For 16 crystals that contain barium, the effective electron mass and band gap were calculated with mBJ using VASP 6.6.1. The results are tabulated below. The calculations started from structures already relaxed with PBEsol. Mean atomic mass was not a result of the runs. It was worked out from each formula.

| crystal | electron mass (mₑ) | mean atomic mass (u) | band gap (eV) |
|---|---|---|---|
| Ba2SnPbO6 (I4/m) | 0.30 | 70 | 1.27 |
| BaMg2As2 (P-3m1) | 0.42 | 67 | 1.68 |
| Ba2SnS3 (P-3m1) | 0.54 | 82 | 2.18 |
| BaZrAl2O6 (P4/mmm) | 0.82 | 38 | 2.49 |
| BaSrTi2O6 (Imm2) | 0.86 | 42 | 2.92 |
| BaSn2PbO6 (P4/mmm) | 0.30 | 68 | 2.92 |
| Ba2SrTi3O9 (Amm2) | 0.91 | 43 | 2.96 |
| Ba3HfSn2O9 (P4/mmm) | 0.33 | 65 | 3.12 |
| Ba2MgSO6 (Fm-3m) | 0.46 | 43 | 3.22 |
| BaSrZr2O6 (Amm2) | 0.71 | 50 | 4.28 |
| BaZr2PbO6 (Cm) | 0.81 | 62 | 4.36 |
| BaSrZr2O6 (Imm2) | 0.78 | 50 | 4.50 |
| BaSrZrSnO6 (Pmmm) | 0.40 | 53 | 4.60 |
| BaIF (P4/nmm) | 0.53 | 94 | 4.90 |
| Ba2Na2H3F3 (P-4m2) | 1.08 | 38 | 5.10 |
| BaSrHf2O6 (Imm2) | 0.66 | 68 | 5.40 |

With one element replaced by the next one down its group, the effective electron mass went down each time (BaSrTi2O6 0.86 mₑ, BaSrZr2O6 (Imm2) 0.78 mₑ, BaSrHf2O6 0.66 mₑ). Crystals with a higher mean atomic mass mostly had a smaller effective electron mass. Ba2SnS3 and Ba3HfSn2O9 were one exception. Although Ba2SnS3 had the higher mean atomic mass (82 u, against 65 u for Ba3HfSn2O9), its effective electron mass of 0.54 mₑ was larger than the 0.33 mₑ of Ba3HfSn2O9. For the 5 crystals that contain tin, the mean effective electron mass came to 0.37 mₑ. For the remaining crystals it came to 0.73 mₑ.